Below you will find 9 crystals of two elements. Their minimum direct gap, effective electron mass and effective hole mass were calculated with PBE+rVV10L, and VASP was the program used.

<table>
<tr><th>crystal</th><th>minimum direct gap (eV)</th><th>electron mass (mₑ)</th><th>hole mass (mₑ)</th></tr>
<tr><td>InP (wurtzite)</td><td>0.54</td><td>0.05</td><td>0.13</td></tr>
<tr><td>PbTe (rock salt)</td><td>0.75</td><td>0.13</td><td>0.11</td></tr>
<tr><td>SrTe (rock salt)</td><td>2.40</td><td>0.34</td><td>0.34</td></tr>
<tr><td>BP (wurtzite)</td><td>2.72</td><td>0.35</td><td>0.36</td></tr>
<tr><td>CaTe (rock salt)</td><td>2.57</td><td>0.35</td><td>0.32</td></tr>
<tr><td>BaTe (rock salt)</td><td>1.88</td><td>0.35</td><td>0.36</td></tr>
<tr><td>TiO2 (fluorite)</td><td>1.79</td><td>0.72</td><td>0.57</td></tr>
<tr><td>ZrO2 (fluorite)</td><td>3.73</td><td>0.81</td><td>0.71</td></tr>
<tr><td>HfO2 (fluorite)</td><td>3.77</td><td>0.83</td><td>0.72</td></tr>
</table>

A quick scan shows that the minimum direct gap ranges from 0.54 eV for InP up to 3.77 eV for HfO2. As a general pattern, the minimum direct gap tends to be larger where the effective electron mass is larger. Some crystals may not follow it. Looking closely, TiO2 and SrTe do not fit the pattern. The effective electron mass is 0.72 mₑ for TiO2 and 0.34 mₑ for SrTe, while the minimum direct gap is 1.79 eV for TiO2 and 2.40 eV for SrTe, so the minimum direct gap of TiO2 is smaller.